### Tabulated work function and maximum atomic spin moment of films that contain manganese

The following table contains calculated values of the work function and maximum atomic spin moment for 10 films that contain manganese. The calculations were performed in SIESTA with PW91. Structural relaxation was carried out in advance with PBEsol, not with the method used for the values reported here.

```
crystal	crystal structure	film	work function (eV)	max. spin moment of an atom (μB)
MnPt3(111)	Cu3Au type	8.9 Å	5.2	4.06
MnPdTe2(11-20)	P-3m1	8.3 Å	4.6	3.84
MnNi3(111)	Cu3Au type	6.1 Å	4.6	3.74
MnRh2Ge(110)	Heusler	8.5 Å	4.5	4.20
Mn2CoNi(110)	P4/mmm	6.1 Å	4.4	3.59
MnRh(110)	CsCl type	8.5 Å	4.3	3.92
MnCoNi2B2(110)	Fmm2	7.2 Å	4.2	3.47
TiMnCo2(110)	–	8 Å, Mn at the surface	4.2	3.58
Mn3Sn(0001)	P6_3/mmc	8.5 Å	4.2	2.98
KMnCoAs2(100)	I-4m2	7.6 Å	3.6	3.41
```

At 4.20 μB, the maximum atomic spin moment of MnRh2Ge(110) is the largest in this set. That of Mn3Sn(0001), at 2.98 μB, is the smallest. In general, crystals with a larger work function also have a larger maximum atomic spin moment, although the relation is not strict. The tendency is not followed by MnNi3(111) and MnRh(110). Here MnNi3(111) has the larger work function, 4.6 eV compared with 4.3 eV, while its maximum atomic spin moment of 3.74 μB is smaller than the value of 3.92 μB for MnRh(110).